# A table of defect formation energy and gap between filled and empty levels for point defects in crystals that contain selenium

For this exercise we took 11 point defects in crystals that contain selenium and calculated their defect formation energy and gap between filled and empty levels with r2SCAN, using VASP. The results are in the table.

| crystal | crystal structure | defect | defect formation energy (eV) | gap between filled and empty levels (eV) |
|---|---|---|---|---|
| LiAsSe2 | C2/m | Li interstitial, cell of 33 atoms | −1.309 | 0.0 |
| Cd6Se5S | R3 | S-on-Se antisite (site 2 of 3), cell of 24 atoms | −0.058 | 1.1 |
| Zn5Cd2Se2S5 | R3m | O interstitial, cell of 43 atoms | 0.316 | 1.8 |
| ZrPtSn2Se4S4 | – | Sn-on-Se antisite (next to 1 Pt and 2 Sn), sheet, cell of 36 atoms | 1.345 | 0.7 |
| InCuSe2 | P-4m2 | Cu interstitial, cell of 33 atoms | 1.950 | 0.0 |
| ZnGaAgSe3 | Cm | Se-on-Ag antisite, cell of 36 atoms | 1.950 | 0.0 |
| BeCd3Se2S2 | Cmm2 | Be interstitial, cell of 33 atoms | 2.036 | 1.3 |
| Cd3Hg3Se4S2 | P3m1 | Hg vacancy (site 2 of 3), cell of 35 atoms | 2.232 | 0.0 |
| Zn2Cd2SeS3 | P3m1 | S vacancy (next to 4 Cd), cell of 31 atoms | 2.901 | 1.6 |
| Zn4SeS3 | P-43m | S vacancy, cell of 31 atoms | 4.218 | 2.1 |
| Cd4SeS3 | P3m1 | Cd vacancy (site 3 of 4), cell of 31 atoms | 4.313 | 0.0 |

In this set of crystals, the defect formation energy told us little about the gap between filled and empty levels. We saw no clear pattern between them. The mean gap between filled and empty levels was 1.1 eV for the 8 crystals that contain sulfur and 0.0 eV for all the others.